### Change in volume per atom and density of states near the Fermi level of point defects in crystals that contain molybdenum

This table gathers calculated change in volume per atom and density of states near the Fermi level for 11 point defects in crystals that contain molybdenum. The calculations were done in Quantum ESPRESSO 7.5 with PBEsol.

```
crystal	crystal structure	defect	change in volume (%)	DOS within 0.4 eV of the Fermi level (states/eV per atom)
TaWMo2P4	Pmm2	6.25% B	-1.323	0.36
Ta3Al2Mo3C4	P3m1	25% Si	-0.817	0.51
ZrMo2	cubic Laves	25% Hf	-0.350	0.61
Mo	bcc	Pt-doped, cell of 32 atoms	-0.073	0.70
Ta2W3Mo2	Fmm2	16.7% Nb	0.690	0.56
TaRuWMo	F-43m	Au-doped, cell of 32 atoms	0.809	0.76
AlPtMo6	Pm-3	In-doped, cell of 32 atoms	0.993	0.66
WMoN	I4_1md	25% B	1.625	0.48
W3Mo	Cmmm	16.7% Zr	3.247	0.57
TiMoN2	P-6m2	25% Sb	4.231	0.42
ZrAlMoN3	I4mm	16.7% S	8.414	0.37
```

The largest change in volume per atom belongs to ZrAlMoN3 with 16.7% S (8.414 %). The smallest change in volume per atom belongs to TaWMo2P4 with 6.25% B (−1.323 %). Knowing the change in volume per atom of a crystal here tells us little about its density of states near the Fermi level. The mean change in volume per atom is 4.757 % for the 3 crystals that contain nitrogen and 0.397 % for those that do not.